Table of effective electron mass, band gap and effective hole mass for crystals of four elements

Listed here are 8 crystals of four elements together with their effective electron mass, band gap and effective hole mass, as calculated in VASP at the PBEsol+U level. Structural relaxation was carried out separately, with PBEsol, before these values were calculated. Unlike the other columns, the mean atomic mass is fixed by the formula and was not calculated.

```
crystal     structure  electron mass (mₑ)  band gap (eV)  mean atomic mass (u)  hole mass (mₑ)
MgZnCd2Te4        I-4               0.100          1.258                103.11             0.2
Zn4Te2SeS        Amm2               0.135          0.848                 78.47             0.2
MgZnCd2Se4        I-4               0.109          1.231                 78.80             0.3
MgZnAl4Se8      F-43m               0.425          1.668                 59.24             0.6
Mn2MoSiO7          Cm               2.156          1.049                 31.45             1.5
K2LiVS4          Fddd               1.810          1.780                 33.04             1.9
CdCo2SnO6          R3               2.105          1.524                 44.50             2.4
NaLiCo2O4        R-3m               1.309          2.325                 26.47             3.3
```

The mean atomic mass and the effective hole mass tend to move in opposite directions across the table. CdCo2SnO6 does not follow this pattern: its effective hole mass is larger than that of Mn2MoSiO7 (2.4 mₑ against 1.5 mₑ), yet its mean atomic mass is higher (44.50 u against 31.45 u). The 4 crystals that contain zinc have a mean effective hole mass of 0.3 mₑ. For the remainder the mean is 2.3 mₑ.